## Results for crystals of three elements: band gap and mean nearest-neighbour distance

For each of 8 crystals of three elements, we calculated the band gap and mean nearest-neighbour distance with r2SCAN+D3(BJ)-ATM, using the unnamed plane-wave code, and the results are collected in the table below.

| crystal | structure | band gap (eV) | mean nearest-neighbour distance (Å) |
|---|---|---|---|
| YTaO4 | C2/c | 4.7 | 1.959 |
| NaGe2N3 | Cmc2_1 | 3.1 | 1.907 |
| CaZnO2 | R-3m | 2.9 | 2.239 |
| ScVO4 | I4_1/a | 2.8 | 1.802 |
| GaIn3O6 | R3 | 2.1 | 2.041 |
| BaNaP | P-62m | 1.2 | 3.108 |
| WSeS | C2/m | 1.2 | 2.444 |
| In4AsP3 | P3m1 | 0.8 | 2.561 |

The band gap runs against the mean nearest-neighbour distance here. In most pairs of crystals, the one with the larger mean nearest-neighbour distance has the smaller band gap. Look at YTaO4 and ScVO4 to see that the rule is not strict: YTaO4 has a larger mean nearest-neighbour distance (1.959 Å against 1.802 Å), but a larger band gap (4.7 eV against 2.8 eV).